### Elastic constant C33 and mean nearest-neighbour distance of crystals that contain lead

For 8 crystals that contain lead, the elastic constant C33 and mean nearest-neighbour distance were calculated with PBEsol using SIESTA, and the results are collected in the table.

| crystal | C33 (GPa) | mean nearest-neighbour distance (Å) |
|---|---|---|
| MgPb (R-3m) | 59.82 | 3.181 |
| MgSnPbTe3 (P3m1) | 66.10 | 3.091 |
| SnPb2Se3 (P-3m1) | 78.93 | 3.041 |
| MgSnPbS3 (P3m1) | 102.06 | 2.787 |
| PbSb2O6 (P-31m) | 103.40 | 2.099 |
| PbS (P4_2/mmc) | 114.24 | 2.817 |
| SnPbSO2 (P4/mmm) | 167.91 | 2.332 |
| ZrHfPb2O6 (P4/mmm) | 342.58 | 2.234 |

The elastic constant C33 ranged from 59.82 GPa for MgPb to 342.58 GPa for ZrHfPb2O6, so these two crystals had the lowest and the highest elastic constant C33 in the set. The elastic constant C33 and the mean nearest-neighbour distance mostly ran in opposite directions: crystals with a higher elastic constant C33 generally showed a smaller mean nearest-neighbour distance. Against this tendency, SnPbSO2 had a higher elastic constant C33 than PbSb2O6 (167.91 GPa against 103.40 GPa) but a mean nearest-neighbour distance that was larger (2.332 Å against 2.099 Å). Although their elastic constant C33 was almost equal, at 102.06 GPa for MgSnPbS3 and 103.40 GPa for PbSb2O6, the mean nearest-neighbour distance differed clearly, with 2.787 Å for MgSnPbS3 and 2.099 Å for PbSb2O6.